The table below holds 9 films with (11-20) faces. Its columns give the electron affinity, ionisation energy and surface energy. The values come from calculations with PBE in VASP 6.6.1.

```
crystal,crystal structure,film,electron affinity (eV),ionisation energy (eV),surface energy (J/m²)
SrMg2N2(11-20),P-3m1,7.3 Å,2.7,3.36,1.29
ScH2Cl(11-20),P6/mmm,7.1 Å,4.3,5.42,0.41
GaCuAsBr(11-20),R3m,4.1 Å,3.5,5.27,0.25
InGaZnO4(11-20),R3m,5.0 Å,4.8,5.87,1.06
SrCaTeS(11-20),R3m,6.6 Å,2.7,4.04,0.67
Sr2NF(11-20),R-3m,5.7 Å,2.4,2.43,1.00
ZnCd2Te3(11-20),P3m1,6.9 Å,3.8,5.29,0.21
Al2PN(11-20),P3m1,15.7 Å,4.4,4.93,0.07
Ga3AlN4(11-20),P3m1,4.8 Å,4.2,5.51,1.85
```

InGaZnO4(11-20) has the largest electron affinity here, 4.8 eV. Sr2NF(11-20) has the smallest, 2.4 eV. The ionisation energy and the electron affinity tend to go together. A higher ionisation energy mostly comes with a larger electron affinity. An exception appears with ZnCd2Te3(11-20) and Al2PN(11-20). Of the two, ZnCd2Te3(11-20) has the higher ionisation energy: 5.29 eV versus 4.93 eV. Its electron affinity, however, is smaller: 3.8 eV versus 4.4 eV. The 3 crystals that contain strontium have a mean electron affinity of 2.6 eV. The others have a mean of 4.2 eV.